**Results for films that contain carbon: electron affinity, ionisation energy and band gap**

Using LDA in SIESTA, we computed the electron affinity, ionisation energy and band gap of 7 films that contain carbon. The table summarizes these results.

| crystal | crystal structure | film | electron affinity (eV) | ionisation energy (eV) | band gap (eV) |
|---|---|---|---|---|---|
| SnC(110) | zinc blende | 3.6 Å, H-capped | 2.02 | 5.14 | 3.120 |
| SiC(110) | zinc blende | 6.2 Å, H-capped | 2.91 | 5.33 | 2.420 |
| Sc2SeC(11-20) | R3m | 5.6 Å | 2.66 | 3.56 | 0.899 |
| In2CO(11-20) | P-6m2 | 3.9 Å | 4.74 | 4.94 | 0.200 |
| GeSn2C(11-20) | R3m | 5.9 Å | 4.28 | 4.47 | 0.186 |
| MgSnCS(11-20) | R3m | 5.7 Å | 3.47 | 3.66 | 0.186 |
| VTlC2(11-20) | R3m | 7.0 Å | 3.98 | 4.16 | 0.179 |

SnC(110) has the largest band gap in the table, at 3.120 eV. VTlC2(11-20) has the smallest, at 0.179 eV. Crystals with a larger electron affinity tend to have a smaller band gap. The trend is not strict. The trend does not hold for In2CO(11-20) and VTlC2(11-20). In2CO(11-20) has an electron affinity of 4.74 eV, which is larger than the 3.98 eV of VTlC2(11-20). Its band gap of 0.200 eV is still larger than the 0.179 eV of VTlC2(11-20).